# Point defects in crystals that contain sulfur: maximum gap near the Fermi level and substitution energy

The table below lists maximum gap near the Fermi level and substitution energy for 11 point defects in crystals that contain sulfur. All values were calculated with PBEsol in VASP 6.6.1.

```
crystal       crystal structure                                                              defect  max. gap near the Fermi level (eV)  substitution energy (eV)
Cd2SeS                      R3m                                           N-doped, cell of 28 atoms                                 0.5                       3.6
PbSO3                    P2_1/m                                          Ga-doped, cell of 30 atoms                                 1.6                       1.7
Li3NbS4                   P-43m                                          Ag-doped, cell of 32 atoms                                 2.5                       1.7
ZnHgS2                      R3m                                          Cu-doped, cell of 28 atoms                                 0.3                       1.5
Zn4Cd2SeS5                 P3m1                                          Ag-doped, cell of 36 atoms                                 0.6                       1.2
PtS                    P4_2/mmc  P-doped, +1.5% biaxial strain in the (001) plane, cell of 32 atoms                                 0.6                       0.6
Pb5TeSeS3                   R3m                                          In-doped, cell of 40 atoms                                 0.2                       0.6
Sb3AsTe2Se3S                 Cm                                          Ge-doped, cell of 30 atoms                                 0.4                       0.3
KPt2S3                     R-3m                                          Se-doped, cell of 24 atoms                                 1.1                       0.2
Zn2CdHgSe2S2                 Pm                                          In-doped, cell of 32 atoms                                 0.4                      −0.1
Zn2CdSeS2                  P3m1                                          Li-doped, cell of 24 atoms                                 1.1                      −0.7
```

Knowing the substitution energy of a crystal in this table does not help predict its maximum gap near the Fermi level. The substitution energy of N-doped Cd2SeS is the highest in the set (3.6 eV). The substitution energy of Li-doped Zn2CdSeS2 is the lowest (−0.7 eV).

All defects are neutral. Energies refer to exchange of atoms with the pure elements.